## Oxygen vacancies: maximum shift of a host atom and gap between filled and empty levels

For 12 oxygen vacancies, the table gives the maximum shift of a host atom and gap between filled and empty levels as calculated with PBE in VASP.

```
crystal    crystal structure                                               defect  max. shift of a host atom (Å)  gap between filled and empty levels (eV)
SiCO4                 C222_1            O vacancy (site 2 of 2), cell of 23 atoms                          0.441                                       5.9
Si3GeO8                   C2            O vacancy (site 4 of 4), cell of 23 atoms                          0.723                                       4.5
Zr2SiGeO8               Cmm2            O vacancy (site 3 of 4), cell of 23 atoms                          0.746                                       2.5
MgAl4CdO8              F-43m  O vacancy (next to 3 Al and 1 Cd), cell of 27 atoms                          0.619                                       2.0
MgZn5O6                   Cm            O vacancy (site 3 of 6), cell of 35 atoms                          0.215                                       1.8
KNa2AuO2                Pnnm                          O vacancy, cell of 23 atoms                          0.360                                       1.5
HfSi2SnO8              I-4m2            O vacancy (2-fold site), cell of 35 atoms                          0.248                                       0.9
Cu2O                   Pn-3m                          O vacancy, cell of 23 atoms                          0.327                                       0.9
TaNbO5                    Pm            O vacancy (site 3 of 5), cell of 27 atoms                          0.211                                       0.3
Be4TeO7                F-43m            O vacancy (4-fold site), cell of 47 atoms                          0.029                                       0.3
TaNbP2O10               P4mm            O vacancy (site 3 of 4), cell of 27 atoms                          0.211                                       0.0
Ba2ZrHfO6             P4/mmm  O vacancy (next to 1 Hf and 1 Zr), cell of 29 atoms                          0.031                                       0.0
```

As a rule, where the maximum shift of a host atom is larger, the gap between filled and empty levels is larger too. One departure is seen for the O vacancy in Zr2SiGeO8, whose maximum shift of a host atom of 0.746 Å is larger than the 0.441 Å of the O vacancy in SiCO4, while its gap between filled and empty levels of 2.5 eV is smaller than the 5.9 eV of the O vacancy in SiCO4. Of all crystals in the table, the O vacancy in Zr2SiGeO8 has the largest maximum shift of a host atom (0.746 Å) and the O vacancy in Be4TeO7 the smallest (0.029 Å).